Listed below are the formation energy, volume per atom, density and minimum direct gap of 9 crystals that contain oxygen. All values were obtained from calculations with r2SCAN in the unnamed code.

| crystal | structure | formation energy (eV/atom) | volume per atom (Å³) | density (g/cm³) | minimum direct gap (eV) |
|---|---|---|---|---|---|
| YPO4 | I4_1/amd | -3.3076 | 11.97 | 4.253 | 6.8 |
| GaHO2 | Pnma | -1.7233 | 8.20 | 5.202 | 4.4 |
| Cu2O | Pn-3m | -0.4874 | 12.76 | 6.208 | 0.8 |
| La2ZrPbO6 | R32 | -2.8682 | 17.49 | 6.383 | 2.1 |
| La2ScInO6 | C2/m | -3.2981 | 13.71 | 6.463 | 4.9 |
| LuPO4 | I4_1/amd | -3.2659 | 11.46 | 6.519 | 6.9 |
| BaHfAl2O6 | R32 | -3.1380 | 10.81 | 7.153 | 3.8 |
| ZrSnPb2O6 | Pmm2 | -2.1515 | 14.21 | 8.419 | 3.3 |
| Hf3GeO8 | Cmmm | -3.0065 | 10.37 | 9.819 | 1.9 |

Crystals with a higher formation energy mostly have a smaller minimum direct gap. GaHO2 and Hf3GeO8 run against this tendency. Although GaHO2 has the higher formation energy (-1.7233 eV/atom, compared with -3.0065 eV/atom for Hf3GeO8), its minimum direct gap of 4.4 eV is larger than the 1.9 eV of Hf3GeO8. In this set, the minimum direct gap is largest for LuPO4 and smallest for Cu2O, with values of 6.9 eV and 0.8 eV.